For 7 crystals of space group Pmm2 we calculated the minimum direct gaps with PBE in GPAW 26.7.0, and the table collects the results. These calculations use structures that were relaxed with a different method, r2SCAN. Unlike the other columns, the mean atomic mass is fixed by the formula alone.

```
crystal,mean atomic mass (u),minimum direct gap (eV)
KScTi2O6,27.58,3.2
TaNbO5,50.55,2.6
KScHf2O6,53.70,3.9
TaNbS5,62.02,0.9
Ta2O5,63.13,2.7
NbPb2BiO6,81.23,1.7
TaNbSe5,95.53,0.6
```

The mean atomic mass and the minimum direct gap mostly pull in opposite directions here. Where the mean atomic mass is higher, the minimum direct gap is usually smaller. One pair that breaks the pattern is KScHf2O6 and KScTi2O6. The mean atomic mass of KScHf2O6 is 53.70 u and that of KScTi2O6 is 27.58 u, yet the minimum direct gap of KScHf2O6, 3.9 eV, is larger than the 3.2 eV of KScTi2O6.